The table below lists 10 oxygen interstitials with their density of states near the Fermi level and maximum shift of a host atom. All of these values come from PBEsol calculations run in the unnamed code.

\begin{tabular}{lrrrr}
\hline
crystal & crystal structure & defect & DOS within 0.4 eV of the Fermi level (states/eV per atom) & max. shift of a host atom (Å) \\
\hline
Ta4Nb4CN3 & P3m1 & O interstitial, cell of 49 atoms & 0.4 & 0.10 \\
Co3S4 & Fd-3m & O interstitial, cell of 29 atoms & 0.6 & 0.17 \\
Al3Pt2 & P-3m1 & O interstitial, −0.8\% biaxial strain in the (0001) plane, cell of 31 atoms & 0.2 & 0.23 \\
CeAs & rock salt & O interstitial, cell of 33 atoms & 3.9 & 0.29 \\
Mo & bcc & O interstitial, cell of 55 atoms & 0.6 & 0.30 \\
TaC & rock salt & O interstitial, cell of 33 atoms & 0.3 & 0.33 \\
NiPt3 & Cu3Au type & O interstitial, cell of 33 atoms & 1.4 & 0.33 \\
Ta8W & I4/mmm & O interstitial, cell of 28 atoms & 1.0 & 0.38 \\
Hf2CO & R-3m & O interstitial, cell of 29 atoms & 0.2 & 0.42 \\
ZrTiN2 & P4/mmm & O interstitial, cell of 33 atoms & 0.4 & 0.54 \\
\hline
\end{tabular}

In this table there is no clear connection between the density of states near the Fermi level and the maximum shift of a host atom.